We calculate the band gaps of 13 crystals that contain oxygen with WC, using SIESTA, and collect the values in the table below. For the structures, we rely on a prior relaxation with PBE. The mean atomic mass in the table is not a result of the calculations but follows from the formula.

| crystal | structure | band gap (eV) | mean atomic mass (u) |
|---|---|---|---|
| Ba2TaInO6 | P4/mmm | 0.85 | 67 |
| Ba2ZrTiO6 | P4mm | 1.73 | 51 |
| NaCuO2 | C2/m | 0.30 | 30 |
| Zr2N2O | C2/m | 1.72 | 45 |
| YAlO3 | cubic perovskite | 2.78 | 33 |
| ZrHf3O8 | I-42m | 4.32 | 63 |
| SrCaZrTiO6 | P4_2/m | 2.68 | 36 |
| CaHfO3 | cubic perovskite | 3.55 | 53 |
| Hf5N5O2 | C2/m | 0.00 | 83 |
| Mg2ZnO3 | Immm | 2.71 | 27 |
| Sr2HfTiO6 | Fm-3m | 2.40 | 50 |
| CaTiO3 | cubic perovskite | 1.79 | 27 |
| HfSeO5 | Pnma | 2.58 | 48 |

ZrHf3O8 has the largest band gap in the table, 4.32 eV, and Hf5N5O2 has the smallest, 0.00 eV. We find no clear connection between the band gap and the mean atomic mass of these crystals.